# Crystals that contain strontium: formation energy, band gap and effective electron mass

I ran LDA calculations in VASP for 9 crystals that contain strontium, and the table collects the resulting formation energy, band gap and effective electron mass. Band gaps calculated with LDA are usually smaller than measured ones.

```
crystal	structure	formation energy (eV/atom)	band gap (eV)	electron mass (mₑ)
Ba2SrCaSn4O12	I4/mmm	-2.58	1.470	0.207
Sr2ZrHfS5O	Cm	-2.20	0.458	0.325
SrLi2TaNbO7	P4/mmm	-3.06	1.442	0.387
BaSrZrSnO6	Pmmm	-3.16	3.742	0.411
SrTi2PbO6	Fm-3m	-3.14	1.862	0.569
BaSrHf2O6	Imm2	-3.81	3.867	0.583
Sr2HfTiO6	P4/m	-3.68	2.407	0.604
BaSrZr2O6	Imm2	-3.71	3.525	0.649
BaSr2O3	Cmcm	-2.99	2.626	0.679
```

In most cases, a crystal whose formation energy is higher has a band gap that is smaller. BaSr2O3 goes against this. Its formation energy is higher than that of SrTi2PbO6 (−2.99 eV/atom against −3.14 eV/atom), yet its band gap is larger (2.626 eV against 1.862 eV).

Splitting the table helps here: the 5 crystals that contain barium average 3.046 eV in band gap, the others 1.542 eV. Looking at the band gap, the range runs from 0.458 eV for Sr2ZrHfS5O up to 3.867 eV for BaSrHf2O6.